The table below lists the lattice parameter a and formation energy of 7 crystals of space group F-43m that contain tin, all calculated with optB88-vdW in SIESTA 5.4.2.

| crystal | a (Å) | formation energy (eV/atom) |
|---|---|---|
| Mg4SiSnO8 | 8.4585 | -2.82 |
| LiMgPtSn | 6.5227 | -0.67 |
| LiMgPdSn | 6.5361 | -0.59 |
| LiMgAuSn | 6.7183 | -0.40 |
| MgAgPdSn | 6.6651 | -0.38 |
| MgCuPdSn | 6.4692 | -0.36 |
| LiMgAgSn | 6.7576 | -0.25 |

We see no clear link between the formation energy and the lattice parameter a among these crystals. The lattice parameter a spans from 6.4692 Å for MgCuPdSn to 8.4585 Å for Mg4SiSnO8.